The table below lists 10 point defects in crystals that contain oxygen with their change in volume per atom and distance to the site's neighbours. All values were calculated with PET-OMat-S in UPET 0.3.1.

```
crystal,crystal structure,defect,change in volume (%),mean distance to neighbours (Å)
In2O3,R-3c,"Te-doped, cell of 40 atoms",1.2,2.215
SnO2,rutile,"25% N, +3% biaxial strain in the (001) plane",1.8,2.136
WO3,P6/mmm,11.1% Hf,2.2,2.046
ZnO,wurtzite,"Cu-doped, cell of 36 atoms",-0.2,2.017
Ni2SiO4,spinel,"Sn-doped, cell of 28 atoms",5.0,1.971
EuTiO3,I4/mcm,16.7% N,-0.6,1.942
W3MoO12,P4,8.33% N,1.7,1.879
InGaZnO4,R3m,"Si-doped, cell of 28 atoms",-3.4,1.878
Mg2SiO4,P-3m1,"B-doped, cell of 42 atoms",-1.0,1.526
SiO2,P6_322,"B-doped, cell of 36 atoms",-3.7,1.463
```

Among these crystals, Te-doped In2O3 has the largest distance to the site's neighbours (2.215 Å) and B-doped SiO2 the smallest (1.463 Å). On the whole, a larger distance to the site's neighbours goes with a larger change in volume per atom in this table. Expect some exceptions. Compare Te-doped In2O3 with Sn-doped Ni2SiO4: Te-doped In2O3 has a larger distance to the site's neighbours (2.215 Å versus 1.971 Å), and still its change in volume per atom of 1.2 % is smaller than the 5.0 % of Sn-doped Ni2SiO4.